### Antimony-doped crystals, calculated gap between filled and empty levels and maximum atomic spin moment

Calculated values (LDA, CP2K 2026.2) of the gap between filled and empty levels and maximum atomic spin moment are tabulated for 8 antimony-doped crystals. Relaxation of the structures had been done with PBEsol in advance.

\begin{tabular}{lrrrr}
\hline
crystal & crystal structure & defect & gap between filled and empty levels (eV) & max. spin moment of an atom (μB) \\
\hline
MnGeO3 & R-3 & Sb-doped, cell of 40 atoms & 0.000 & 4.69 \\
Zn3CdSeS3 & R3m & Sb-doped, cell of 32 atoms & 0.000 & 0.50 \\
TiGeO3 & – & Sb-doped, sheet, cell of 30 atoms & 0.054 & 0.15 \\
SnF2 & P4\_12\_12 & Sb-doped, cell of 24 atoms & 0.170 & 0.82 \\
K3Na3B2S6 & P-1 & Sb-doped, cell of 28 atoms & 0.292 & 0.82 \\
SiGeN2O & Cm & Sb-doped, cell of 30 atoms & 0.381 & 0.47 \\
SiGeO4 & C222\_1 & Sb-doped, cell of 24 atoms & 0.459 & 0.46 \\
MgF2 & P4\_2/mnm & Sb-doped, −2.4\% biaxial strain in the (001) plane, cell of 24 atoms & 0.532 & 0.94 \\
\hline
\end{tabular}

The maximum atomic spin moment is of no clear help in judging the gap between filled and empty levels for these crystals.